### Calculated shear modulus, elastic constant C13 and elastic constant C33 for crystals of three elements

Using r2SCAN+rVV10 in VASP, we computed the shear modulus, elastic constant C13 and elastic constant C33 of 11 crystals of three elements. The table summarizes these results.

```
crystal   structure  shear modulus (GPa)  C13 (GPa)  C33 (GPa)
B2PN          P-6m2                 46.6          2         34
HfTiS4        P-3m1                 28.7          9         38
HfSnS4        P-3m1                 25.3         10         33
W3MoS8        P-6m2                 42.5         10         50
W3MoSe8       P-6m2                 36.6         11         48
W3MoTe8       P-6m2                 31.6         11         44
W3MoO8        P-6m2                 67.8         15         66
Bi2Te2Se       R-3m                 18.8         18         33
ReSeS           R3m                 13.0         37         55
Ga3As2P       I-4m2                 50.5         55        125
ScGaN2         R-3m                116.8        103        463
```

At 103 GPa, ScGaN2 shows the highest elastic constant C13 of the set. B2PN shows the lowest, with 2 GPa. In most cases, the crystals with a higher elastic constant C13 also have a higher elastic constant C33. Bi2Te2Se and W3MoS8 form an exception. Bi2Te2Se leads in elastic constant C13, with 18 GPa against 10 GPa. Its elastic constant C33 is lower nonetheless, with 33 GPa against 50 GPa.